Calculated values of density and volume per atom for crystals of space group R3m

The density and volume per atom of 9 crystals of space group R3m were computed at the PET-OMAD-S level with UPET 0.3.1. The table below gives the results. The mean atomic masses were derived from the formulas alone.

```
crystal      density (g/cm³)  mean atomic mass (u)  volume per atom (Å³)
Si3Ge2Sn2C3             5.03                    50                 16.59
GaInSb2                 5.63                   107                 31.58
K4ZnBiAs                3.04                    72                 39.47
CuRh2N2Cl2              6.36                    53                 13.74
VInC2                   5.78                    47                 13.62
ZnSnAsN                 6.06                    68                 18.71
Ga4As3P                 5.04                    67                 22.03
Ta5Nb3C8               12.10                    80                 10.98
NiAgAsCl                6.66                    69                 17.26
```

Where the density was higher, the volume per atom was usually smaller. Against this, NiAgAsCl had a higher density than VInC2 (6.66 g/cm³ and 5.78 g/cm³), while its volume per atom was larger (17.26 Å³ and 13.62 Å³). Despite a larger volume per atom, NiAgAsCl exceeded VInC2 in density. The heavier average atom of NiAgAsCl, 69 u against 47 u, explained this, as density is the mean atomic mass over the volume per atom.